This table holds the band gaps for 13 crystals that contain oxygen. None of it is measured: the numbers were computed with PBEsol+D3, using GPAW. Before these calculations, all structures had been relaxed with r2SCAN. Unlike the other columns, the mean atomic mass is simply worked out from the formula.

| crystal | structure | mean atomic mass (u) | band gap (eV) |
|---|---|---|---|
| CuO | rock salt | 40 | 0.000 |
| Zn5CuO6 | P3m1 | 41 | 0.000 |
| Mg3CuO4 | Pm-3m | 25 | 0.000 |
| MgCuO2 | P4/mmm | 30 | 0.000 |
| CdO | wurtzite | 64 | 0.000 |
| Zn3CdO4 | P-4m2 | 47 | 0.197 |
| SnO2 | rutile | 50 | 0.717 |
| In2O3 | R-3c | 56 | 1.099 |
| MgZn2O3 | I-4m2 | 34 | 1.387 |
| SnO2 | P3_221 | 50 | 1.781 |
| SnO2 | Fddd | 50 | 2.032 |
| Zn2PHO5 | P-1 | 27 | 3.356 |
| Li2SiO3 | Cmc2_1 | 15 | 5.291 |

The mean band gap is 0.000 eV among the 4 crystals that contain copper and 1.762 eV among the rest. As far as this table goes, the mean atomic mass and the band gap are not related in any obvious way.